## Calculated density of states near the Fermi level, distance to the site's neighbours and change in volume per atom of point defects in crystals that contain carbon

For 8 point defects in crystals that contain carbon, the density of states near the Fermi level, distance to the site's neighbours and change in volume per atom were calculated with r2SCAN using VASP 6.6.1 and are given below.

| crystal | crystal structure | defect | DOS within 0.4 eV of the Fermi level (states/eV per atom) | mean distance to neighbours (Å) | change in volume (%) |
|---|---|---|---|---|---|
| SiC | rock salt | 12.5% Al | 0.18 | 2.067 | 1.2 |
| Nb2CN | R-3m | 12.5% Ti | 0.29 | 2.187 | -1.3 |
| TaMoC2 | Imm2 | 12.5% W | 0.47 | 2.206 | -0.6 |
| Zr2HfAlC4 | Pmmm | 12.5% Nb | 0.32 | 2.247 | -1.3 |
| Si3C | P-4m2 | 4.17% Al | 0.16 | 2.355 | -0.1 |
| Sc2C | CdI2 type | P-doped, cell of 27 atoms | 0.77 | 2.504 | 3.0 |
| WSiC2 | P6_3mc | 25% Bi | 0.30 | 2.519 | 10.7 |
| Hf4TaC5 | I4/m | 20% Cl | 0.36 | 2.523 | 9.0 |

A larger change in volume per atom is in general accompanied by a larger distance to the site's neighbours. The tendency is not followed by SiC with 12.5% Al and Zr2HfAlC4 with 12.5% Nb. Although the change in volume per atom of SiC with 12.5% Al is larger (1.2 % against -1.3 %), its distance to the site's neighbours is smaller than that of Zr2HfAlC4 with 12.5% Nb (2.067 Å against 2.247 Å).